# Volume per atom and density for crystals of space group Pm

This table gives the volume per atom and density of 13 crystals of space group Pm. The values come from LDA calculations run in SIESTA. Unlike the other columns, the mean atomic mass is fixed by the formula.

| crystal | volume per atom (Å³) | density (g/cm³) | mean atomic mass (u) |
|---|---|---|---|
| Al3Ga2InP6 | 20.825 | 3.462 | 43 |
| Al3Ga2InAs6 | 23.269 | 4.667 | 65 |
| Ti3NbSi4 | 14.356 | 5.044 | 44 |
| Al3Ga2InN6 | 11.282 | 5.142 | 35 |
| In4Te2SeS | 30.714 | 5.579 | 103 |
| Ge4Te2SeS | 24.191 | 5.635 | 82 |
| GaInSb2 | 31.062 | 5.721 | 107 |
| Sn2TeS | 28.262 | 5.833 | 99 |
| Zr3HfSi4 | 16.817 | 6.967 | 71 |
| GaTlTeSe | 26.970 | 7.399 | 120 |
| Al3Cu4Ru3 | 12.418 | 8.536 | 64 |
| Ti4IrW3Si8 | 13.887 | 8.668 | 72 |
| TaW3Se6S2 | 19.171 | 9.170 | 106 |

Among these crystals, the volume per atom is largest for GaInSb2 (31.062 Å³). It is smallest for Al3Ga2InN6 (11.282 Å³). The mean atomic mass mostly rises with the volume per atom. Crystals with a larger volume per atom usually show a higher mean atomic mass.

Al3Ga2InP6 and Ti4IrW3Si8 go against this tendency. Al3Ga2InP6 has the larger volume per atom of the two (20.825 Å³ against 13.887 Å³). Yet its mean atomic mass is lower (43 u against 72 u). The 4 crystals that contain tellurium have a mean volume per atom of 27.534 Å³. The other crystals have a mean of 18.121 Å³. Consider the series Al3Ga2InN6 11.282 Å³, Al3Ga2InP6 20.825 Å³, Al3Ga2InAs6 23.269 Å³. One element moves down its group, and the volume per atom rises at every step.